For 9 point defects in crystals that contain sulfur we list here the defect formation energy and maximum gap near the Fermi level, which were obtained from calculations with PBEsol, carried out in GPAW.

```
crystal	crystal structure	defect	defect formation energy (eV)	max. gap near the Fermi level (eV)
Sn2SeS3	Imm2	Li interstitial, cell of 25 atoms	-1.839	0.275
Cd2TeS	P-4m2	S-on-Te antisite, cell of 32 atoms	-0.490	0.417
Zn3TeSeS	P3m1	Te-on-S antisite, cell of 24 atoms	0.776	0.517
SnPbTeS	R3m	Pb vacancy, cell of 27 atoms	1.016	0.285
Rb2Li2SeS	P2_1/m	Se interstitial, cell of 25 atoms	1.032	2.560
MgZn2SeS2	P3m1	Se interstitial, cell of 25 atoms	2.148	1.583
Zn3Cd3SeS5	P3m1	S vacancy (site 3 of 5), cell of 35 atoms	3.232	1.176
LiHS	Ama2	Li vacancy, cell of 47 atoms	3.646	2.437
NbCu3S4	P-43m	Nb vacancy, cell of 31 atoms	5.936	1.087
```

The maximum gap near the Fermi level broadly follows the defect formation energy, so that crystals whose defect formation energy is higher tend to have a maximum gap near the Fermi level that is larger too. A departure from this tendency is seen for the Nb vacancy in NbCu3S4 and the Se interstitial in Rb2Li2SeS. Of the two, the Nb vacancy in NbCu3S4 has the higher defect formation energy, 5.936 eV compared with 1.032 eV, whereas its maximum gap near the Fermi level, 1.087 eV, is smaller than the 2.560 eV of the Se interstitial in Rb2Li2SeS. The defects considered here are neutral, and their energies refer to atoms exchanged with the pure elements.